# Notes on minimum direct gap, lattice parameter a, maximum zone-centre phonon frequency without LO shift and formation energy in crystals of space group I4/mmm that contain nitrogen

The table lists minimum direct gap, lattice parameter a, maximum zone-centre phonon frequency without LO shift and formation energy for 6 crystals of space group I4/mmm that contain nitrogen, all calculated with PBE in CP2K.

| crystal | minimum direct gap (eV) | a (Å) | max. phonon at Γ, no LO shift (cm⁻¹) | formation energy (eV/atom) |
|---|---|---|---|---|
| Sc2InN3 | 0.566 | 3.2396 | 563 | -1.187 |
| Sc3In2N5 | 0.395 | 3.2528 | 611 | -1.048 |
| Sc2AlInN4 | 0.929 | 4.4902 | 548 | -1.106 |
| Sc2AlN3 | 0.424 | 3.1267 | 707 | -1.647 |
| Zr2N2O | 1.939 | 4.0284 | 727 | -2.167 |
| Y2GaN3 | 0.841 | 3.4261 | 692 | -1.075 |

The lattice parameter a broadly follows the minimum direct gap: a larger minimum direct gap usually comes with a larger lattice parameter a. Compare Sc2InN3 with Sc3In2N5: Sc2InN3 has the larger minimum direct gap (0.566 eV against 0.395 eV) but the smaller lattice parameter a (3.2396 Å against 3.2528 Å). Sc2AlInN4 has the largest lattice parameter a, at 4.4902 Å. Sc2AlN3 has the smallest, at 3.1267 Å.